The table below lists the work function and density of states near the Fermi level of 12 films with (110) faces, all calculated with PBE in SIESTA. The crystal structures used here had been relaxed beforehand with PBEsol.

\begin{tabular}{lrrrr}
\hline
crystal & crystal structure & film & work function (eV) & DOS within 0.2 eV of the Fermi level (states/eV per atom) \\
\hline
Hf2Au(110) & I4/mmm & 4.5 Å & 3.5 & 1.532 \\
YNbPd(110) & I4mm & 11.4 Å & 3.0 & 1.039 \\
TiNi4Mo(110) & C2/m & 10.1 Å & 3.9 & 0.834 \\
TaCo2Mo(110) & Pmmm & 8.6 Å & 4.4 & 1.231 \\
MnGa(110) & P4/mmm & 5.7 Å & 4.4 & 0.787 \\
Al4CuPt(110) & Cmme & 8.9 Å & 4.3 & 0.396 \\
Ti(110) & fcc & 17.2 Å & 2.6 & 1.605 \\
Ti2ZnPd(110) & – & 9 Å, Pd at the surface & 3.7 & 0.909 \\
NiSi2(110) & fluorite & 7.6 Å & 4.5 & 0.267 \\
CuAu(110) & P4/mmm & 12.0 Å & 4.7 & 0.297 \\
Ni(110) & fcc & 3.7 Å & 4.1 & 1.797 \\
Hf(110) & fcc & 14.0 Å & 2.8 & 1.346 \\
\hline
\end{tabular}

At one end of the range stands CuAu(110), whose work function of 4.7 eV is the largest in the table, and at the other end Ti(110), with 2.6 eV. There is a general tendency for the density of states near the Fermi level to be lower in crystals whose work function is larger. Ni(110) and YNbPd(110) go against this: Ni(110) has the larger work function of the two (4.1 eV against 3.0 eV), yet its density of states near the Fermi level is higher (1.797 states/eV per atom against 1.039 states/eV per atom). Another case of this kind is found in TaCo2Mo(110) and TiNi4Mo(110). At 4.4 eV, the work function of TaCo2Mo(110) is larger than the 3.9 eV of TiNi4Mo(110), but the density of states near the Fermi level of TaCo2Mo(110), 1.231 states/eV per atom, is higher than the 0.834 states/eV per atom of TiNi4Mo(110).